# Data for crystals that contain scandium: calculated elastic constant C33 and Poisson's ratio

Listed here are 9 crystals that contain scandium with their elastic constant C33 and Poisson's ratio. These are calculated values, obtained with MACE-MPA-0 in MACE 0.3.16, not measurements.

\begin{tabular}{lrr}
\hline
crystal & C33 (GPa) & Poisson's ratio \\
\hline
Sc3CuTe2S3 (P-62m) & 41.3 & 0.4462 \\
ScGaCu2S4 (I-42m) & 79.3 & 0.3714 \\
Sc2ZnO4 (R3m) & 220.6 & 0.3323 \\
ScVMnCo (P4mm) & 176.8 & 0.3323 \\
Sc2SnPbO6 (R3) & 185.6 & 0.3245 \\
La2ScAlO6 (R-3) & 292.7 & 0.3235 \\
Y2ScGaN4 (R3m) & 337.0 & 0.2973 \\
LuScAl2O6 (P-3m1) & 268.1 & 0.2735 \\
ScAlN2 (P4/mmm) & 359.9 & 0.2230 \\
\hline
\end{tabular}

The Poisson's ratio ranges from 0.2230 for ScAlN2 to 0.4462 for Sc3CuTe2S3. As a rule, crystals with a higher elastic constant C33 have a lower Poisson's ratio, though the tendency is not strict. Compare Sc2ZnO4 with Sc2SnPbO6: the elastic constant C33 of Sc2ZnO4 is higher (220.6 GPa against 185.6 GPa), while its Poisson's ratio is higher (0.3323 against 0.3245). This runs against the tendency. A mean Poisson's ratio of 0.2733 is found for the 3 crystals that contain aluminium, against 0.3507 for all other crystals in the table.

Calculations of this kind do not show whether all of these crystals can be made. Some of them exist only on paper.